### Calculated band gap and volume per atom for crystals that contain sulfur

This table gives computed band gap and volume per atom for 13 crystals that contain sulfur. The calculations used PW91 as implemented in VASP 6.6.1.

| crystal | structure | band gap (eV) | volume per atom (Å³) |
|---|---|---|---|
| HfS2 | fluorite | 0.0 | 20.073 |
| GaCuSeS | I2_12_12_1 | 0.4 | 20.848 |
| SiTeS | I2_12_12_1 | 1.1 | 29.422 |
| ZrS2 | fluorite | 0.0 | 20.482 |
| NaLiGa2S4 | I-4 | 2.8 | 22.253 |
| Cs2Ga2SO3 | R-3m | 1.9 | 22.877 |
| CdZnS2 | P-4m2 | 1.3 | 22.994 |
| HfS2 | P4_2/nmc | 0.7 | 20.475 |
| Mg2SeS | F-43m | 2.7 | 24.868 |
| MoS2O9 | Cmmm | 0.0 | 11.738 |
| ZrSiS4 | Cmmm | 0.0 | 20.257 |
| SnS2 | fluorite | 0.0 | 22.855 |
| Ti2CS | P6_3/mmc | 0.0 | 12.539 |

Consider Cs2Ga2SO3 and SnS2. Their volumes per atom are close (22.877 Å³ and 22.855 Å³). Their band gaps are clearly different (1.9 eV and 0.0 eV). In most cases, the crystals with a larger volume per atom also have a larger band gap.

An exception appears for SiTeS and NaLiGa2S4. Their volumes per atom are 29.422 Å³ and 22.253 Å³, so the volume per atom of SiTeS is larger. Their band gaps are 1.1 eV and 2.8 eV, so the band gap of SiTeS is smaller. The 3 crystals that contain gallium have a mean band gap of 1.7 eV. The remaining crystals average 0.6 eV. These calculations do not show whether all of these crystals can be made. Some exist only on paper.